Computed Fermi velocity, volume per atom, density and density of states near the Fermi level for crystals that contain silicon

For 11 crystals that contain silicon, the Fermi velocity, volume per atom, density and density of states near the Fermi level given below were calculated at the PW91 level using GPAW 26.7.0.

```
crystal,structure,mean Fermi velocity (×10⁵ m/s),volume per atom (Å³),density (g/cm³),DOS within 0.2 eV of the Fermi level (states/eV per atom)
VNi2Si,Pmm2,2.60,11.71,6.962,0.75
TaNi2Si,P4mm,3.50,12.92,10.487,0.75
LaSi2,P6/mmm,5.79,21.77,4.959,0.71
NiPdSi,half-Heusler,4.75,14.22,7.519,0.66
InSi,I-4m2,10.03,21.62,5.488,0.50
SiPb,I-4m2,11.36,24.64,7.928,0.49
HfSi,Cmmm,5.06,17.85,9.609,0.47
Si2Sn,I4/mmm,11.68,19.92,4.860,0.47
GaSi,I-4m2,11.19,17.51,4.638,0.45
CoSi2,fluorite,7.35,12.93,4.929,0.35
Si3C,R3m,6.30,14.89,2.684,0.18
```

Among the crystals listed, TaNi2Si has the highest density (10.487 g/cm³) and Si3C the lowest (2.684 g/cm³). The table shows a tendency for density and density of states near the Fermi level to increase together: where the density is higher, the density of states near the Fermi level is mostly higher. The tendency does not hold for HfSi compared with LaSi2. Although the density of HfSi is higher, 9.609 g/cm³ as opposed to 4.959 g/cm³, its density of states near the Fermi level of 0.47 states/eV per atom is lower than the 0.71 states/eV per atom of LaSi2.